## Net spin moment per atom and volume per atom of crystals of two elements

The net spin moment per atom and volume per atom given here for 11 crystals of two elements are calculated values (PBE, GPAW 26.7.0).

| crystal | structure | net moment per atom (μB) | volume per atom (Å³) |
|---|---|---|---|
| Fe2O3 | I4/mmm | 1.9 | 14.88 |
| FeCo3 | Cu3Au type | 1.9 | 11.21 |
| FePd | CsCl type | 1.7 | 14.22 |
| FeRu | CsCl type | 1.5 | 12.97 |
| Co7W | Pmm2 | 1.1 | 11.48 |
| YFe2 | cubic Laves | 1.1 | 16.03 |
| Co3N | P6_322 | 0.7 | 9.72 |
| Ti3Mo | Fm-3m | 0.5 | 16.57 |
| NiPd | CsCl type | 0.5 | 13.31 |
| ZrV | Cmmm | 0.5 | 18.19 |
| MnO2 | P4_2nm | 0.0 | 9.52 |

The mean net spin moment per atom is 1.6 μB over the 5 entries that contain iron and 0.6 μB over all other entries. The data give no indication of a systematic dependence of the volume per atom on the net spin moment per atom.